Computed densities for crystals of space group Cmmm that contain aluminium

For 11 crystals of space group Cmmm that contain aluminium, the densities were calculated with PBEsol using GPAW. The results are tabulated below. The mean atomic mass in the table was not a calculated result but followed from the formula.

```
crystal      density (g/cm³)  mean atomic mass (u)
Al7Cu                    3.4                 31.55
Al7Ga                    3.3                 32.32
TiAl2                    3.6                 33.94
TiNbAl6                  4.0                 37.83
MnAl4Co2Ni               6.0                 42.43
Al3Ag                    4.8                 47.20
Al6Co2RhRu3              7.5                 57.16
Al4CuIr                  6.1                 60.62
TaAlSe2O2                7.2                 66.31
TaAl4W                   8.4                 78.79
AlAu                    11.2                111.98
```

The highest density in the table belonged to AlAu (11.2 g/cm³), the lowest to Al7Ga (3.3 g/cm³). Crystals with a higher mean atomic mass mostly had a higher density as well. Al7Ga (mean atomic mass 32.32 u, density 3.3 g/cm³) and Al7Cu (mean atomic mass 31.55 u, density 3.4 g/cm³) did not fit: the crystal with the higher mean atomic mass had the lower density. Al7Ga came out less dense than Al7Cu while having heavier atoms. Each atom occupied 16.38 Å³ in Al7Ga against 15.52 Å³ in Al7Cu, and with density given by mean atomic mass over volume per atom, that accounted for the result.